**Crystals of space group Amm2 compared by minimum direct gaps**

The table below gives the minimum direct gaps of 9 crystals of space group Amm2, calculated with MS2 in GPAW. The structures used here had already been relaxed with another method, r2SCAN. Unlike the other columns, the mean atomic mass needs no calculation, since the formula alone fixes it.

\begin{tabular}{lrr}
\hline
crystal & minimum direct gap (eV) & mean atomic mass (u) \\
\hline
CsGeIBr2 & 0.94 & 98.4 \\
BaTiO3 & 3.08 & 46.6 \\
W3MoO12 & 0.51 & 52.5 \\
CsPbIBr2 & 1.47 & 125.4 \\
Ca2TaBiO6 & 3.50 & 56.6 \\
Sc2AlIn3N6 & 1.73 & 45.4 \\
Al4SbP3 & 0.86 & 40.3 \\
NaLaZr2O6 & 4.05 & 44.0 \\
NaLaHf2O6 & 4.18 & 61.5 \\
\hline
\end{tabular}

If you look for a link between mean atomic mass and minimum direct gap in these data, you will not find a clear one.